**Calculated lattice parameter a, longitudinal speed of sound and transverse speed of sound of crystals with the hcp structure**

The table lists the lattice parameter a, longitudinal speed of sound and transverse speed of sound of 9 crystals with the hcp structure. All values were calculated with MACE-MPA-0 in MACE 0.3.16.

```
crystal  a (Å)  longitudinal speed of sound (km/s)  transverse speed of sound (km/s)
Hf        3.20                                3.75                               2.0
Ru        2.73                                7.28                               4.2
Li        3.05                                6.27                               3.1
Sc        3.32                                5.02                               3.0
Ag        2.94                                3.42                               1.7
Sn        3.37                                2.73                               0.8
Os        2.76                                6.10                               3.7
Au        2.94                                3.04                               1.1
Co        2.50                                6.01                               3.2
```

At 3.37 Å, the lattice parameter a of Sn is the largest in the set. At 2.50 Å, that of Co is the smallest. Where the lattice parameter a is larger, the transverse speed of sound is usually lower. One exception concerns Sc and Au. Of the two, Sc has the larger lattice parameter a, at 3.32 Å compared with 2.94 Å. Its transverse speed of sound of 3.0 km/s is nevertheless higher than the 1.1 km/s found for Au.